## Computed values for crystals of space group R3 that contain oxygen: formation energy, shear modulus and Debye temperature

Here we turn to 17 crystals of space group R3 that contain oxygen, whose formation energy, shear modulus and Debye temperature were calculated with MACE-MPA-0+D3(BJ). All calculations were made in MACE 0.3.16, and the table below sets out the results.

| crystal | formation energy (eV/atom) | shear modulus (GPa) | elastic Debye temperature (K) |
|---|---|---|---|
| LuY3O6 | -3.7891 | 65 | 441.0 |
| YSc2InO6 | -3.2437 | 70 | 528.2 |
| YAl2GaO6 | -3.0040 | 86 | 634.3 |
| Lu2GaInO6 | -2.8939 | 68 | 407.5 |
| Al3InO6 | -2.8434 | 115 | 742.5 |
| Y2GaInO6 | -2.7790 | 60 | 453.5 |
| ScAl2Ga2In3O12 | -2.4411 | 85 | 566.8 |
| Li2HfTeO6 | -2.3982 | 91 | 560.7 |
| YGaIn2O6 | -2.3276 | 61 | 441.2 |
| ScGaIn2O6 | -2.3251 | 70 | 491.9 |
| LaGaIn2O6 | -2.3056 | 54 | 399.1 |
| Li2TiTeO6 | -2.2276 | 95 | 684.5 |
| MgZn3Si2Sn2O12 | -2.1671 | 47 | 441.0 |
| AlIn3O6 | -2.1233 | 78 | 503.9 |
| LaGaBi2O6 | -2.0883 | 34 | 281.0 |
| MgZnGe2O6 | -2.0871 | 79 | 585.8 |
| Na2BiSbO6 | -1.6408 | 36 | 349.3 |

The Debye temperature spans a range from 281.0 K for LaGaBi2O6 up to 742.5 K for Al3InO6. A higher Debye temperature mostly goes together with a higher shear modulus in this table, although some crystals depart from this. Y2GaInO6 is an exception: its Debye temperature is higher than that of Lu2GaInO6 (453.5 K against 407.5 K), yet its shear modulus is lower, 60 GPa against 68 GPa. If we separate the 4 crystals that contain aluminium from the rest, the mean Debye temperature is 611.9 K in the first group and 466.5 K in the second. Calculations of this kind do not show whether all of these crystals can be made, and some of them exist only on paper.